Mean nearest-neighbour distance, minimum direct gap, density and formation energy of crystals of three elements

Below, the mean nearest-neighbour distance, minimum direct gap, density and formation energy of 11 crystals of three elements are shown. These values were obtained from PBEsol calculations in the unnamed code.

| crystal | structure | mean nearest-neighbour distance (Å) | minimum direct gap (eV) | density (g/cm³) | formation energy (eV/atom) |
|---|---|---|---|---|---|
| TaAlO4 | P2/c | 1.9007 | 3.914 | 7.5 | -2.992 |
| TiSi3O8 | P3m1 | 1.6281 | 4.422 | 1.9 | -2.865 |
| TaAlO4 | P-4m2 | 1.9069 | 3.063 | 7.7 | -2.803 |
| Sc7AlN8 | Fmm2 | 2.0640 | 1.309 | 3.7 | -1.824 |
| ZnS2O5 | Pbcn | 1.6106 | 3.340 | 3.5 | -1.215 |
| Zn3CdSe4 | Cm | 2.4626 | 0.946 | 5.5 | -0.625 |
| RbTlTe | Pnma | 3.3069 | 1.399 | 5.7 | -0.615 |
| MgZnTe2 | I-42d | 2.6728 | 1.771 | 4.7 | -0.600 |
| ZnCdTe2 | Cm | 2.6729 | 0.848 | 5.8 | -0.384 |
| Al5In3As8 | Cm | 2.4834 | 0.861 | 4.5 | -0.335 |
| Cu2IBr | P3m1 | 2.4641 | 0.572 | 5.8 | -0.283 |

The formation energy and the minimum direct gap tend to move in opposite directions. A higher formation energy is mostly found with a smaller minimum direct gap. Against this tendency, the minimum direct gap of MgZnTe2 (1.771 eV) is larger than that of Sc7AlN8 (1.309 eV), although MgZnTe2 has a higher formation energy (-0.600 eV/atom against -1.824 eV/atom).